For 10 crystals of three elements, the elastic constant C11 and volume per atom were calculated with PET-OMat-S using UPET. The results are tabulated below.

```
crystal            C11 (GPa)  volume per atom (Å³)
AlFe3B (Pm-3m)        386.66                11.013
SrNiS3 (P6_3/mmc)      72.67                20.340
Ni4Cu5Sn3 (P3m1)      213.18                13.656
CeGa2Co2 (I4/mmm)     128.22                16.701
HfZnO3 (R-3)          284.44                11.870
ZnCN2 (R-3m)          126.08                11.029
TlSbTe2 (R-3m)         49.11                34.990
Al10CuW (R-3)         147.67                15.694
Cu2AuSn (Heusler)      95.50                16.242
MnGa2Fe (P4/mmm)      201.97                13.118
```

Where the volume per atom was larger, the elastic constant C11 was usually lower. Ni4Cu5Sn3 (volume per atom 13.656 Å³, elastic constant C11 213.18 GPa) and ZnCN2 (volume per atom 11.029 Å³, elastic constant C11 126.08 GPa) did not fit: the crystal with the larger volume per atom had the higher elastic constant C11.

With an almost equal volume per atom, at 11.013 Å³ and 11.029 Å³, AlFe3B and ZnCN2 still differed in the elastic constant C11, at 386.66 GPa and 126.08 GPa. The highest elastic constant C11 in the table belonged to AlFe3B (386.66 GPa), the lowest to TlSbTe2 (49.11 GPa).